**Calculated Poisson's ratio, Debye temperature and volume per atom for a set of crystals of space group Pnma**

This screening covered 14 crystals of space group Pnma. Their Poisson's ratio, Debye temperature and volume per atom were computed with PBEsol in the unnamed plane-wave code and are collected in the table.

\begin{tabular}{lrrr}
\hline
crystal & Poisson's ratio & elastic Debye temperature (K) & volume per atom (Å³) \\
\hline
TlAgSe & 0.378 & 146 & 23.382 \\
TlAgS & 0.330 & 146 & 22.971 \\
AgSbSe & 0.383 & 152 & 28.470 \\
Cu2HIO & 0.337 & 193 & 17.161 \\
CaCuBi & 0.265 & 236 & 23.031 \\
BaZrSe3 & 0.260 & 242 & 26.415 \\
GaIr & 0.378 & 253 & 14.706 \\
LaScSe3 & 0.294 & 269 & 24.850 \\
CuPSe & 0.346 & 294 & 18.931 \\
PtSi & 0.325 & 339 & 14.890 \\
ScTa3O9 & 0.255 & 473 & 11.038 \\
Al2Ru & 0.283 & 521 & 13.809 \\
NiSi & 0.300 & 547 & 11.800 \\
NaMgF3 & 0.250 & 552 & 11.309 \\
\hline
\end{tabular}

Of all the crystals in the table, AgSbSe has the largest volume per atom (28.470 Å³) and ScTa3O9 has the smallest volume per atom (11.038 Å³). In this set, a larger volume per atom generally comes with a lower Debye temperature, although the relation is not strict. Compare BaZrSe3 and TlAgS. The volume per atom of BaZrSe3 (26.415 Å³) is larger than that of TlAgS (22.971 Å³), but the Debye temperature of BaZrSe3 (242 K) is higher than that of TlAgS (146 K). The tendency fails for LaScSe3 and Cu2HIO as well. Although LaScSe3 is the one with the larger volume per atom, at 24.850 Å³ versus 17.161 Å³, its Debye temperature of 269 K is higher than the 193 K of Cu2HIO.